## Density and mean nearest-neighbour distance of crystals that contain zirconium

Calculated values of density and mean nearest-neighbour distance are given for 10 crystals that contain zirconium. The calculations used MACE-MPA-0 in MACE. Unlike the other columns, the mean atomic mass comes from the formula alone.

<table>
<tr><th>crystal</th><th>structure</th><th>density (g/cm³)</th><th>mean nearest-neighbour distance (Å)</th><th>mean atomic mass (u)</th></tr>
<tr><td>Zr2Cu</td><td>I4/mcm</td><td>7.01</td><td>2.7616</td><td>82.00</td></tr>
<tr><td>ZrHfTa2Nb2N6</td><td>Cm</td><td>11.19</td><td>2.2035</td><td>75.12</td></tr>
<tr><td>ZrHfCoP</td><td>P-1</td><td>9.17</td><td>2.4771</td><td>89.91</td></tr>
<tr><td>Zr2Ti3N5</td><td>R-3m</td><td>6.19</td><td>2.1728</td><td>39.61</td></tr>
<tr><td>ZrCuSiP</td><td>P4/nmm</td><td>5.81</td><td>2.5243</td><td>53.46</td></tr>
<tr><td>LaZrNO2</td><td>I2_12_12_1</td><td>6.34</td><td>2.2005</td><td>55.23</td></tr>
<tr><td>Zr5Hf3N8</td><td>P3m1</td><td>9.51</td><td>2.2827</td><td>68.98</td></tr>
<tr><td>SrZrPd4Si4</td><td>P4mm</td><td>6.81</td><td>2.5503</td><td>71.69</td></tr>
<tr><td>Zr3Ge3N8</td><td>Imm2</td><td>5.76</td><td>1.9768</td><td>43.12</td></tr>
<tr><td>La4Zr2HfO12</td><td>R-3</td><td>6.93</td><td>2.1562</td><td>58.35</td></tr>
</table>

On the whole, the density rises with the mean atomic mass. For Zr2Cu and Zr5Hf3N8 the order is different: Zr2Cu has the higher mean atomic mass (82.00 u versus 68.98 u), while its density (7.01 g/cm³) is lower than that of Zr5Hf3N8 (9.51 g/cm³). The larger volume per atom of Zr2Cu (19.4 Å³, against 12.0 Å³ for Zr5Hf3N8) fully accounts for its lower density, even though its atoms are heavier. Density is simply mean atomic mass over volume per atom.